Here we give calculated effective hole mass and mean nearest-neighbour distance for 7 crystals that contain phosphorus. All values come from PBEsol runs in the unnamed plane-wave code.

<table>
<tr><th>crystal</th><th>structure</th><th>hole mass (mₑ)</th><th>mean nearest-neighbour distance (Å)</th></tr>
<tr><td>TaNbP2O10</td><td>Pm</td><td>2.3</td><td>1.66</td></tr>
<tr><td>Al5BP6</td><td>Cm</td><td>0.4</td><td>2.20</td></tr>
<tr><td>Al5AsP4</td><td>I-4</td><td>0.3</td><td>2.38</td></tr>
<tr><td>AlGa2BP4</td><td>P3m1</td><td>0.3</td><td>2.21</td></tr>
<tr><td>Al2InAsP2</td><td>Imm2</td><td>0.2</td><td>2.42</td></tr>
<tr><td>AlGa2In3P6</td><td>C222</td><td>0.2</td><td>2.42</td></tr>
<tr><td>Cd2Si2Sb3P</td><td>C2</td><td>0.1</td><td>2.46</td></tr>
</table>

Crystals with a larger effective hole mass tend to have a smaller mean nearest-neighbour distance. The largest effective hole mass in the table belongs to TaNbP2O10 (2.3 mₑ), the smallest to Cd2Si2Sb3P (0.1 mₑ).